The shear modulus and minimum optical phonon frequency of crystals of space group Pm

For 19 crystals of space group Pm, the shear modulus and minimum optical phonon frequency given below were calculated with PET-OMat-S using UPET.

```
crystal	shear modulus (GPa)	min. optical phonon at Γ (cm⁻¹)
CdHg5S6	17.15	24.96
AgAuPdSn	19.30	39.43
AlGa4In3Sb8	22.83	29.30
NiCu4AgBi2	25.21	50.93
FeMoPbP	43.98	57.78
YMgGaSnN4	49.01	100.34
Co2PdIrGe4	55.28	80.54
Ni8Si5Ge3	57.61	88.86
Ni5Pd2PtSi8	58.55	75.08
ZrTiNi2Si4	66.39	116.99
Hf3IrSi4	66.78	75.92
Ti2Mo2Si3Ge	70.00	82.87
Al3As3N8	73.48	94.26
ScHf3Ti4Si8	87.98	95.82
PtRu3Si3Ge	91.88	93.87
ZrTi2WSi4	92.98	124.78
Co6NiRh	95.71	88.11
ZrTi2TaSi4	96.90	135.44
ZrTa3Si4	101.94	115.25
```

A higher shear modulus tends to go with a higher minimum optical phonon frequency, although not in every case. Take Co6NiRh and ZrTiNi2Si4. The shear modulus of Co6NiRh is higher, 95.71 GPa against 66.39 GPa, but its minimum optical phonon frequency, 88.11 cm⁻¹, is lower than that of ZrTiNi2Si4, 116.99 cm⁻¹.

Another counterexample is Ti2Mo2Si3Ge, whose shear modulus is higher than that of YMgGaSnN4 (70.00 GPa against 49.01 GPa), while its minimum optical phonon frequency, at 82.87 cm⁻¹, is lower than the 100.34 cm⁻¹ of YMgGaSnN4. Co6NiRh and ZrTi2TaSi4 have nearly the same shear modulus (95.71 GPa and 96.90 GPa) but clearly different values of the minimum optical phonon frequency, at 88.11 cm⁻¹ and 135.44 cm⁻¹. A mean minimum optical phonon frequency of 123.11 cm⁻¹ applies to the 4 crystals that contain zirconium, while the rest average 71.87 cm⁻¹.